**Formation energy, maximum zone-centre phonon frequency without LO shift and minimum optical phonon frequency for a set of crystals of space group Amm2**

Given below are formation energy, maximum zone-centre phonon frequency without LO shift and minimum optical phonon frequency of 8 crystals of space group Amm2, as calculated with PBE using VASP. Mean atomic masses are taken from the formulas, not from the calculations.

| crystal | formation energy (eV/atom) | mean atomic mass (u) | max. phonon at Γ, no LO shift (cm⁻¹) | min. optical phonon at Γ (cm⁻¹) |
|---|---|---|---|---|
| Li2NbVO6 | -2.392 | 25 | 928.41 | 27 |
| KLaTi2O6 | -3.070 | 37 | 708.87 | 59 |
| BaSrTi2O6 | -3.124 | 42 | 686.09 | -54 |
| BaTi2PbO6 | -2.709 | 54 | 653.82 | 37 |
| AlB3Sb2P2 | 0.184 | 46 | 627.08 | 56 |
| Na5LiS6 | -0.828 | 26 | 454.35 | -60 |
| Na4SeS | -0.969 | 34 | 247.14 | -76 |
| Zn2TeSe | -0.308 | 84 | 185.71 | -61 |

The highest formation energy is found for AlB3Sb2P2 (0.184 eV/atom), the lowest for BaSrTi2O6 (-3.124 eV/atom). A tendency is seen: as the maximum zone-centre phonon frequency without LO shift rises, the formation energy mostly falls.

The trend is not followed by Li2NbVO6 and BaSrTi2O6. The maximum zone-centre phonon frequency without LO shift of Li2NbVO6 is higher (928.41 cm⁻¹, against 686.09 cm⁻¹ for BaSrTi2O6), while the formation energy of Li2NbVO6, at -2.392 eV/atom, is higher than the -3.124 eV/atom of BaSrTi2O6. A further exception is found for AlB3Sb2P2 and Na4SeS: AlB3Sb2P2 has the higher maximum zone-centre phonon frequency without LO shift (627.08 cm⁻¹ against 247.14 cm⁻¹), yet its formation energy is higher than that of Na4SeS (0.184 eV/atom against -0.969 eV/atom).

Negative frequencies in the table denote imaginary modes. They indicate that the structure is not stable in this form.